VASP was used to compute the effective electron mass, band gap and effective hole mass of 6 crystals that contain aluminium with MGGAC. The table collects the results. Before these calculations, the structures had been relaxed with HSE06. Unlike the other values, the mean atomic mass is fixed by the formula alone.

| crystal | structure | electron mass (mₑ) | band gap (eV) | mean atomic mass (u) | hole mass (mₑ) |
|---|---|---|---|---|---|
| LiAl2AgSe4 | I-4 | 0.26 | 3.3 | 60.58 | 1.6 |
| Sc2AlInN4 | P4mm | 0.33 | 0.9 | 35.97 | 0.6 |
| AlGa2Ag3S6 | P31m | 0.42 | 1.9 | 56.87 | 0.7 |
| LiAl2AgTe4 | I-4 | 0.44 | 3.0 | 84.90 | 0.6 |
| LiAl2AgS4 | I-4 | 0.48 | 3.6 | 37.13 | 1.7 |
| LaAlO3 | R-3c | 0.73 | 4.7 | 42.78 | 1.6 |

The effective electron mass ranges from 0.26 mₑ for LiAl2AgSe4 up to 0.73 mₑ for LaAlO3. There is a clear trend. A larger effective electron mass tends to come with a larger band gap. A few crystals may break it. AlGa2Ag3S6 and LiAl2AgSe4 go against the trend. The effective electron mass is 0.42 mₑ for AlGa2Ag3S6 and 0.26 mₑ for LiAl2AgSe4. But the band gap is 1.9 eV for AlGa2Ag3S6 and 3.3 eV for LiAl2AgSe4, so it is smaller for AlGa2Ag3S6. The effective electron mass moves up and down in the series LiAl2AgS4 0.48 mₑ, LiAl2AgSe4 0.26 mₑ, LiAl2AgTe4 0.44 mₑ, even though each step only replaces one element with the next one down the same group.